**Overview of the calculated lattice parameter c, effective hole mass and lattice parameter b of crystals of space group Immm that contain oxygen**

The table lists the calculated lattice parameter c, effective hole mass and lattice parameter b of 15 crystals of space group Immm that contain oxygen. All values were obtained with PBEsol in GPAW.

```
crystal    c (Å)  hole mass (mₑ)  b (Å)
Ti3GeO8    6.451           1.999   6.44
TiGe3O8    6.348           1.470   6.32
Ge3SnO8    6.442           1.320   6.35
SiGe3O8    6.201           1.270   6.19
Si3SnO8    6.262           1.327   6.08
HfGeSn2O8  6.685           1.587   6.64
HfTi2SiO8  6.521           1.774   6.37
HfSi3O8    6.340           1.556   6.06
Hf3GeO8    6.707           1.825   6.70
Si3GeO8    6.057           1.254   6.01
Zr2HfSiO8  6.658           1.728   6.61
GeSn3O8    6.638           1.370   6.62
Hf3SiO8    6.666           1.741   6.59
Hf2TiSnO8  6.757           1.842   6.70
TiSi3O8    6.148           1.444   6.05
```

The effective hole mass ranges from 1.254 mₑ for Si3GeO8 to 1.999 mₑ for Ti3GeO8. The effective hole masses and lattice parameters c in the table are broadly correlated: crystals with a larger effective hole mass mostly show a larger lattice parameter c. An exception to this trend is Ti3GeO8: its effective hole mass is larger than that of HfGeSn2O8 (1.999 mₑ vs 1.587 mₑ), yet its lattice parameter c is smaller (6.451 Å vs 6.685 Å). An additional case in which the trend is not obeyed is given by HfSi3O8 and GeSn3O8. Of the two, the larger effective hole mass is found for HfSi3O8, at 1.556 mₑ versus 1.370 mₑ, while the lattice parameter c of HfSi3O8 is smaller, at 6.340 Å versus 6.638 Å. The mean effective hole mass amounts to 1.722 mₑ for the 7 crystals that contain hafnium and to 1.432 mₑ for all other crystals in the table.